Crystals that contain tin, with calculated minimum direct gaps

Calculated data: minimum direct gaps of 18 crystals that contain tin. Method: HSE03. Program: the unnamed code. Structures were relaxed with PBEsol before these calculations. The column for mean atomic mass is not computed. It is taken from the chemical formula.

```
crystal      structure  minimum direct gap (eV)  mean atomic mass (u)
HfSnO4           F-43m                    5.215                  60.2
TiSnPb2O6       P4/mmm                    2.824                  67.7
BaCaSn2O6       P4/mmm                    3.563                  51.1
WSnO5             Amm2                    1.477                  54.6
BaSrZrSnO6        Pmmm                    5.141                  53.1
TiSnPb2O6        Fm-3m                    3.965                  67.7
SrSnO3        P6_3/mmc                    3.465                  50.9
SrTi2SnO6       P4/mmm                    2.454                  39.8
SnO2            P6_222                    3.485                  50.2
Hf2SnPbO6       P4/mmm                    2.826                  77.9
SnO2            rutile                    2.510                  50.2
SnO2              Pbca                    2.756                  50.2
Na8Ti3SnO12         C2                    4.423                  26.6
TiSnPb2O6       P2_1/c                    2.465                  67.7
Sn3CO8              C2                    3.273                  41.3
MoSiSn          P3_212                    0.748                  80.9
SnSiO4            Cmmm                    3.738                  35.1
Mg5Sn2O7          C2/m                    1.823                  33.6
```

HfSnO4 has the largest minimum direct gap in the table, 5.215 eV. MoSiSn has the smallest minimum direct gap, 0.748 eV. No clear trend connects mean atomic mass with minimum direct gap for these crystals.